## Calculated minimum direct gaps of crystals of three elements

Below we give the minimum direct gaps for 10 crystals of three elements, as calculated with HSEsol in VASP 6.6.1. All calculations use structures that we first relax with PBE. The mean atomic mass column reflects the composition only and is not a result of the calculations.

| crystal | minimum direct gap (eV) | mean atomic mass (u) |
|---|---|---|
| CaTiO3 (R-3) | 5.31 | 27.2 |
| CaMn2O4 (Fddd) | 3.76 | 30.6 |
| Mn2CdO4 (Fddd) | 2.93 | 40.9 |
| TiWO5 (Cc) | 3.34 | 44.5 |
| Zr3HfO8 (P2) | 5.88 | 48.3 |
| BaSnF4 (P2_1) | 5.31 | 55.3 |
| BiFeO3 (R3c) | 3.31 | 62.6 |
| GePb2O6 (C222) | 2.02 | 64.8 |
| Zn2TeSe (P3m1) | 1.26 | 84.3 |
| ZnCdTe2 (P3m1) | 1.38 | 108.2 |

The table spans minimum direct gap values between 1.26 eV, for Zn2TeSe, and 5.88 eV, for Zr3HfO8. The minimum direct gap and the mean atomic mass run in opposite directions: where the minimum direct gap is larger, the mean atomic mass is usually lower. Compared with CaMn2O4, Zr3HfO8 has a larger minimum direct gap (5.88 eV against 3.76 eV), yet a higher mean atomic mass (48.3 u against 30.6 u), contrary to the trend. Another exception involves Mn2CdO4 and BaSnF4. Here BaSnF4 shows the larger minimum direct gap, 5.31 eV against 2.93 eV, and nevertheless a higher mean atomic mass, 55.3 u against 40.9 u for Mn2CdO4.